### Calculated Poisson's ratio, volume per atom and elastic constant C11 for crystals that contain magnesium

Listed below are the Poisson's ratio, volume per atom and elastic constant C11 of 7 crystals that contain magnesium. The values were calculated with MACE at the MACE-MPA-0 level.

| crystal | structure | Poisson's ratio | volume per atom (Å³) | C11 (GPa) |
|---|---|---|---|---|
| Mg2Zn2Te3Se | R3m | 0.32 | 30.649 | 66.2 |
| MgCdTe2 | P-3m1 | 0.37 | 27.874 | 71.1 |
| PrMg2Cd | Heusler | 0.23 | 24.094 | 68.8 |
| MgHg3S3O | P3m1 | 0.39 | 23.615 | 69.5 |
| Mg2Pd | P6_222 | 0.33 | 19.296 | 106.3 |
| MgS | rock salt | 0.23 | 17.726 | 131.5 |
| Mg6ZnS7 | R-3m | 0.25 | 17.579 | 133.8 |

The upper end of the volume per atom range is occupied by Mg2Zn2Te3Se (30.649 Å³) and the lower end by Mg6ZnS7 (17.579 Å³). As a general tendency, crystals whose volume per atom is larger have a lower elastic constant C11. This tendency is not followed by MgCdTe2 and PrMg2Cd. Although the volume per atom of MgCdTe2 is larger (27.874 Å³ against 24.094 Å³), its elastic constant C11 of 71.1 GPa is higher than the 68.8 GPa of PrMg2Cd. The 3 crystals that contain sulfur show a mean volume per atom of 19.640 Å³, compared with 25.478 Å³ for the remaining ones.